## Table of densities of states near the Fermi level for crystals of space group Pmmm

This exercise uses 11 crystals of space group Pmmm. Their densities of states near the Fermi level come from calculations with LDA in SIESTA. The crystal structures were relaxed beforehand with r2SCAN. The mean atomic mass is not a calculated result. It follows from the formula.

```
crystal	mean atomic mass (u)	DOS within 0.2 eV of the Fermi level (states/eV per atom)
ZrHf3PC3	86.71	0.23
GaIn3Te4	115.57	0.46
Ti3NbSi2Ge2	54.74	0.62
ZrHf3C3N	84.59	0.19
Zr3NbSi4	59.86	0.45
HfTi3N4	47.26	0.39
ZrHf3C3O	84.84	0.20
Ti3TaSi2Ge2	65.75	0.62
Ti3VSi2Ge2	49.50	0.68
Ti3NbN4	36.57	0.41
Ta3NbSi4	93.51	0.42
```

Sort the crystals by density of states near the Fermi level. The mean atomic mass then rises and falls without a clear trend. Ti3VSi2Ge2 has the highest density of states near the Fermi level in the table, 0.68 states/eV per atom. The lowest density of states near the Fermi level belongs to ZrHf3C3N, with 0.19 states/eV per atom. Take the 3 crystals that contain carbon. Their density of states near the Fermi level is 0.21 states/eV per atom on average. The remaining crystals average 0.51 states/eV per atom.